For 9 point defects in crystals that contain silicon, the maximum gap near the Fermi level, change in volume per atom and distance to the site's neighbours were calculated with LDA in CP2K. The results are given below.

| crystal | crystal structure | defect | max. gap near the Fermi level (eV) | change in volume (%) | mean distance to neighbours (Å) |
|---|---|---|---|---|---|
| SiSn | R3m | 6.67% Sb | 0.2 | 0.5 | 2.609 |
| Si7Ge | Amm2 | As-doped, cell of 32 atoms | 0.3 | −0.3 | 2.406 |
| Si11Ge | P-4m2 | 4.55% B | 0.3 | −3.7 | 2.049 |
| ZnSiP2 | I-42d | 10% Sn | 1.2 | 1.7 | 2.451 |
| Si2GeSn | R3m | B-doped, cell of 28 atoms | 0.3 | −3.0 | 2.193 |
| SiBi4Te7 | P-3m1 | Pb-doped, cell of 48 atoms | 0.2 | −0.5 | 3.154 |
| Si3Ge3N8 | Pm | O-doped, cell of 28 atoms | 3.2 | 1.3 | 1.835 |
| Si3N4 | I-43d | S-doped, cell of 28 atoms | 2.9 | 4.5 | 2.103 |
| SiC | P6_3mc | 6.25% N | 1.8 | −0.5 | 1.905 |

The distance to the site's neighbours mostly decreases as the maximum gap near the Fermi level increases, with some exceptions. The tendency does not hold for ZnSiP2 with 10% Sn and Si11Ge with 4.55% B. Although ZnSiP2 with 10% Sn has a larger maximum gap near the Fermi level (1.2 eV against 0.3 eV), its distance to the site's neighbours is larger (2.451 Å against 2.049 Å).